## Band gap and mean nearest-neighbour distance in films that contain yttrium, calculated values

Below are 13 films that contain yttrium. For each, the table gives band gap and mean nearest-neighbour distance as calculated with r2SCAN in VASP.

| crystal | crystal structure | film | band gap (eV) | mean nearest-neighbour distance (Å) |
|---|---|---|---|---|
| YRh2Si2(100) | I4/mmm | 4.0 Å | 0.0 | 2.4338 |
| Y2C(10-11) | R-3m | 6.1 Å | 0.0 | 2.3562 |
| YAl2GaN4(010) | C2/m | 4.6 Å | 0.0 | 2.0041 |
| YSn3(111) | Cu3Au type | 8.0 Å | 0.0 | 3.1732 |
| YSc2In3N6(100) | C2/m | 7.0 Å | 1.5 | 2.2669 |
| YTeCl(11-20) | P6_3mc | 4.2 Å | 2.3 | 2.7031 |
| Y2O3(0001) | P-3m1 | 11.6 Å | 4.8 | 2.2735 |
| YOs2(10-10) | P6_3/mmc | 13.6 Å | 0.0 | 2.6851 |
| Y2Pd2Pb(100) | P4/mbm | 11.6 Å | 0.0 | 2.8596 |
| YMgTl(10-10) | P-62m | 6.5 Å | 0.0 | 2.9573 |
| YNiC2(010) | Amm2 | 4.5 Å | 0.0 | 1.7563 |
| YTlS2(11-20) | R-3m | 4.0 Å | 2.9 | 2.7049 |
| YPtBi(110) | half-Heusler | 7.2 Å | 0.0 | 2.8263 |

In this table, mean nearest-neighbour distance and band gap show no clear relation. For mean nearest-neighbour distance, the top value is 3.1732 Å, for YSn3(111). The bottom value is 1.7563 Å, for YNiC2(010).